Crystals that contain selenium: formation energy and Young's modulus

The values of formation energy and Young's modulus in the table come from HSE06+D3(BJ) calculations in the unnamed plane-wave code on 9 crystals that contain selenium.

| crystal | structure | formation energy (eV/atom) | Young's modulus (GPa) |
|---|---|---|---|
| La2SeCl2F2 | R-3m | -3.285 | 67.29 |
| GaInSeS2 | Cmc2_1 | -0.813 | 61.86 |
| Ga4SeS3 | Cm | -0.797 | 63.34 |
| Ga2SeS | Cm | -0.753 | 61.22 |
| Ga4Se3S | Cm | -0.709 | 60.30 |
| Ga2SeS4 | C2/m | -0.585 | 46.64 |
| Ga2Se2S3 | C2/m | -0.500 | 46.47 |
| SeCO | R3m | -0.281 | 9.69 |
| PH2SeC8F3 | P-1 | -0.245 | 15.62 |

At 67.29 GPa, the Young's modulus of La2SeCl2F2 exceeds that of every other crystal here, and at 9.69 GPa, the Young's modulus of SeCO falls below all the rest. Where the Young's modulus is higher, the formation energy is usually lower. Ga4SeS3 and GaInSeS2 run against this tendency: Ga4SeS3 has the higher Young's modulus of the two (63.34 GPa against 61.86 GPa), yet its formation energy, -0.797 eV/atom, is higher than that of GaInSeS2, -0.813 eV/atom.